## Values of distance to the site's neighbours and density of states near the Fermi level for point defects in crystals that contain nitrogen

Each row of the table is one of 15 point defects in crystals that contain nitrogen. The columns hold distance to the site's neighbours and density of states near the Fermi level, and these were computed in VASP 6.6.1 with TPSS.

| crystal | crystal structure | defect | mean distance to neighbours (Å) | DOS within 0.4 eV of the Fermi level (states/eV per atom) |
|---|---|---|---|---|
| Hf7TiC4N4 | Pmm2 | Mo-doped, cell of 32 atoms | 2.2812 | 0.254 |
| W2MoN3 | Amm2 | 16.7% P, +1% biaxial strain in the (001) plane | 2.3239 | 0.511 |
| HfTi4N5 | I4/m | 25% Zr | 2.2000 | 0.433 |
| Ta2Nb4CN2 | C2 | 25% Pb | 2.5637 | 0.464 |
| Ti4C3N | R-3m | Cl-doped, cell of 32 atoms | 2.3784 | 0.273 |
| TaNbN2 | P-6m2 | 25% V | 2.1682 | 0.208 |
| W2Mo3N5 | P-6m2 | 25% Hf | 2.2965 | 0.507 |
| InBSbN | P3m1 | Si-doped, cell of 36 atoms | 1.7646 | 0.167 |
| Ti4CN | I-4m2 | O-doped, cell of 30 atoms | 2.1052 | 0.578 |
| ZrHfN2 | P-6m2 | 25% C | 2.2836 | 0.260 |
| MoN | P6_3mc | 12.5% Sn | 2.3036 | 0.505 |
| Zr2InN | P6_3/mmc | 25% P | 2.5051 | 0.431 |
| Hf2Ti2CN | Pm | 25% V | 2.0811 | 0.526 |
| NbN | WC type | 25% Sn, +0.75% biaxial strain in the (0001) plane | 2.3358 | 0.279 |
| Ta3Mo3N4 | P4mm | 25% P | 2.6186 | 0.440 |

Knowing the density of states near the Fermi level of a crystal here tells us little about its distance to the site's neighbours. The two are not clearly related. The highest density of states near the Fermi level in this set belongs to O-doped Ti4CN, and the lowest density of states near the Fermi level belongs to Si-doped InBSbN. Their values are 0.578 states/eV per atom and 0.167 states/eV per atom. Averaged over the 4 crystals that contain molybdenum, the density of states near the Fermi level is 0.491 states/eV per atom. Averaged over all other crystals, it is 0.352 states/eV per atom.